**Table of calculated maximum atomic spin moments: crystals of three elements**

For 8 crystals of three elements, the maximum atomic spin moments were calculated with revPBE using SIESTA, and the results are given in the table. The geometries used here had been obtained beforehand by relaxation with PBEsol. The column of mean atomic masses is given by the formula of each crystal rather than by the calculations.

| crystal | mean atomic mass (u) | max. spin moment of an atom (μB) |
|---|---|---|
| Co2Ni3Pt3 (Pmmm) | 109.90 | 1.9 |
| Fe2SbAs (Amm2) | 77.09 | 1.4 |
| FeBiS3 (R3m) | 72.20 | 2.5 |
| CoPdSi (Amm2) | 64.48 | 0.9 |
| HfVO4 (I4_1md) | 48.90 | 1.0 |
| LuVCd (Fmm2) | 112.77 | 2.6 |
| Na2MnCl4 (Pbam) | 34.67 | 4.5 |
| Co4NiRu3 (Amm2) | 74.70 | 1.5 |

The maximum atomic spin moment and the mean atomic mass do not appear to be related in any systematic way here. The maximum atomic spin moment is largest for Na2MnCl4 (4.5 μB) and smallest for CoPdSi (0.9 μB).